Screening results: mean nearest-neighbour distance and formation energy for crystals that contain silver

This table brings together the mean nearest-neighbour distance and formation energy of 18 crystals that contain silver. The numbers come from calculations with LDA in SIESTA.

```
crystal          structure  mean nearest-neighbour distance (Å)  formation energy (eV/atom)
AgPb                P4/mmm                               3.0576                       0.148
Cu2AgSn            Heusler                               2.6840                       0.075
Ag3Pt           Cu3Au type                               2.8116                       0.024
In4NiAg6Au              Cm                               2.7934                      -0.049
Ni8Cu2Ag2Sn3Sb      I4/mmm                               2.5421                      -0.061
In2AgAu11Sn2        I4/mmm                               2.9131                      -0.083
CuAgPdSn             F-43m                               2.7185                      -0.145
LiAg3Pt2H4              C2                               1.7864                      -0.152
Al2CuAgTe4            Aem2                               2.5760                      -0.193
LiAgGe            P6_3/mmc                               2.6463                      -0.207
MgAg             CsCl type                               2.8096                      -0.292
InAgO               P4/mmm                               2.2707                      -0.389
InAgS2                P3m1                               2.4328                      -0.450
Zn2AlAgSe2S2          Fmm2                               2.3373                      -0.703
LiAg2F4             spinel                               1.9991                      -1.711
Li3Ag3BrF5            P3m1                               2.2245                      -2.005
LiTa2AgO6               R3                               1.9833                      -2.744
RbY2AgF8              P2/m                               2.2495                      -3.713
```

The mean nearest-neighbour distance and the formation energy follow each other fairly well. A larger mean nearest-neighbour distance usually means a higher formation energy. An exception to this trend shows up with MgAg and Ni8Cu2Ag2Sn3Sb. Although MgAg has the larger mean nearest-neighbour distance of the two (2.8096 Å against 2.5421 Å), its formation energy is lower, at -0.292 eV/atom against -0.061 eV/atom.

The mean nearest-neighbour distance hardly separates Li3Ag3BrF5 from RbY2AgF8 (2.2245 Å against 2.2495 Å), while the formation energy does, at -2.005 eV/atom and -3.713 eV/atom. Among these crystals, AgPb has the highest formation energy, at 0.148 eV/atom, while RbY2AgF8 has the lowest formation energy, at -3.713 eV/atom.